Calculated volume per atom and net spin moment per atom of crystals that contain ruthenium

Using SCAN as implemented in VASP 6.6.1, the volume per atom and net spin moment per atom of 6 crystals that contain ruthenium were calculated. The results are shown below. The mean atomic mass is included for comparison. It follows from the formula and was not calculated.

| crystal | volume per atom (Å³) | mean atomic mass (u) | net moment per atom (μB) |
|---|---|---|---|
| AgRu (WC type) | 15.342 | 104.47 | 0.6 |
| BaRuO3 (cubic perovskite) | 12.920 | 57.28 | 0.4 |
| SrRuO3 (I4/mcm) | 12.120 | 47.34 | 0.4 |
| TaRuC2 (P4/mmm) | 10.543 | 76.51 | 0.2 |
| Sr2TiRuO6 (I4/m) | 11.985 | 42.02 | 0.2 |
| Sr2HfRuO6 (P4/mmm) | 12.914 | 55.08 | 0.2 |

As a rule, though with some exceptions, the crystals with the larger volumes per atom also have the larger net spin moments per atom. Not every pair follows the pattern. For Sr2HfRuO6 and SrRuO3, the volumes per atom are 12.914 Å³ and 12.120 Å³, so Sr2HfRuO6 has the larger volume per atom, yet the net spin moments per atom are 0.2 μB and 0.4 μB, and the net spin moment per atom of Sr2HfRuO6 is the smaller one. With volumes per atom of 12.920 Å³ and 12.914 Å³, BaRuO3 and Sr2HfRuO6 are almost alike in this respect, yet their net spin moments per atom of 0.4 μB and 0.2 μB are clearly apart.